**Calculated degree of spin polarisation near the Fermi level, maximum atomic spin moment and Young's modulus of crystals that contain nickel**

We calculate the degree of spin polarisation near the Fermi level, maximum atomic spin moment and Young's modulus of 7 crystals that contain nickel with r2SCAN, using the unnamed code, and collect the values in the table below.

| crystal | degree of spin polarisation (%) | max. spin moment of an atom (μB) | Young's modulus (GPa) |
|---|---|---|---|
| LiNi8 (I4/mmm) | 76 | 0.74 | 230.5 |
| Ni7Cu (Fm-3m) | 76 | 0.81 | 256.5 |
| Ni7Pd (Fm-3m) | 78 | 0.87 | 250.8 |
| Ni2Rh7 (P-31m) | 5 | 0.93 | 341.4 |
| CaCoNiGe2 (I-4m2) | 16 | 1.08 | 142.6 |
| CaCoNiSn2 (I-4m2) | 3 | 1.42 | 67.0 |
| Co7Ni2 (P-31m) | 71 | 2.01 | 256.2 |

Across these crystals, knowing the Young's modulus tells little about the degree of spin polarisation near the Fermi level. CaCoNiSn2 marks the lower end of the Young's modulus values with 67.0 GPa, and Ni2Rh7 the upper end with 341.4 GPa. Averaged over the 3 crystals that contain cobalt, the Young's modulus is 155.3 GPa, compared with 269.8 GPa for the rest.